Computed minimum direct gap, density and mean nearest-neighbour distance across crystals of four elements

This table covers 10 crystals of four elements. Their minimum direct gap, density and mean nearest-neighbour distance come from PBEsol calculations run in VASP 6.6.1. Unlike the other columns, the mean atomic mass follows directly from the formula.

<table>
<tr><th>crystal</th><th>minimum direct gap (eV)</th><th>mean atomic mass (u)</th><th>density (g/cm³)</th><th>mean nearest-neighbour distance (Å)</th></tr>
<tr><td>ZnHgSeS (P3m1)</td><td>0.209</td><td>94.3</td><td>6.580</td><td>2.4411</td></tr>
<tr><td>Hg2Pb2SeS3 (P3m1)</td><td>0.221</td><td>123.8</td><td>6.744</td><td>2.6629</td></tr>
<tr><td>InNi2SbO6 (R3)</td><td>0.234</td><td>45.0</td><td>6.837</td><td>2.0186</td></tr>
<tr><td>Li2Ga2Te3Se (Fmm2)</td><td>0.296</td><td>76.9</td><td>5.239</td><td>2.7031</td></tr>
<tr><td>YAl2GaN4 (Pmm2)</td><td>0.750</td><td>33.6</td><td>5.404</td><td>2.0445</td></tr>
<tr><td>KInPI (R3m)</td><td>1.141</td><td>77.9</td><td>4.291</td><td>2.9687</td></tr>
<tr><td>SrAgSBr (P4/nmm)</td><td>1.210</td><td>76.9</td><td>5.152</td><td>2.8376</td></tr>
<tr><td>KAgB2H8 (P3m1)</td><td>3.175</td><td>14.7</td><td>1.917</td><td>1.3914</td></tr>
<tr><td>KAl2AgF8 (Cmmm)</td><td>3.219</td><td>29.4</td><td>3.874</td><td>1.9627</td></tr>
<tr><td>Ca2TaAlO6 (Fm-3m)</td><td>3.536</td><td>38.4</td><td>5.659</td><td>2.0488</td></tr>
</table>

KInPI has the largest mean nearest-neighbour distance, 2.9687 Å, while KAgB2H8 has the smallest, 1.3914 Å. Where the mean atomic mass is higher, the mean nearest-neighbour distance is usually larger too. ZnHgSeS and SrAgSBr run against this tendency: ZnHgSeS has the higher mean atomic mass (94.3 u against 76.9 u), yet its mean nearest-neighbour distance is smaller, 2.4411 Å against 2.8376 Å.